Data on lattice parameter c, mean nearest-neighbour distance and net spin moment per atom for crystals of space group C2/m that contain oxygen

Listed below are 9 crystals of space group C2/m that contain oxygen with their lattice parameter c, mean nearest-neighbour distance and net spin moment per atom, as obtained from HSE06 calculations in the unnamed code. The mean atomic mass follows directly from the formula of each crystal and is not a result of the calculations.

| crystal | c (Å) | mean nearest-neighbour distance (Å) | mean atomic mass (u) | net moment per atom (μB) |
|---|---|---|---|---|
| BaSrCo4O6 | 6.0328 | 1.9915 | 46.4 | 0.333 |
| Ba2CuP2O8 | 6.9291 | 1.7353 | 40.6 | 0.077 |
| Co2As2O7 | 4.7641 | 1.7541 | 34.5 | 0.545 |
| GdGa3O6 | 7.0426 | 1.8973 | 46.2 | 0.700 |
| Mg2VO3 | 7.4051 | 2.0904 | 24.6 | 0.000 |
| MgVO2 | 5.2708 | 2.0915 | 26.8 | 0.000 |
| Al2NiCu3O6 | 5.8512 | 1.8442 | 33.3 | 0.083 |
| GdGaO3 | 7.0154 | 2.0155 | 55.0 | 1.400 |
| Mn2As2O7 | 4.8332 | 1.7593 | 33.8 | 0.909 |

Where the mean atomic mass is higher, the net spin moment per atom is mostly larger as well. Against the trend, BaSrCo4O6, although its mean atomic mass (46.4 u) is higher than that of Mn2As2O7 (33.8 u), has a net spin moment per atom of 0.333 μB, which is smaller than the 0.909 μB of Mn2As2O7. Al2NiCu3O6 and Mn2As2O7 have nearly the same mean atomic mass (33.3 u and 33.8 u), but their net spin moment per atom differs clearly: 0.083 μB and 0.909 μB.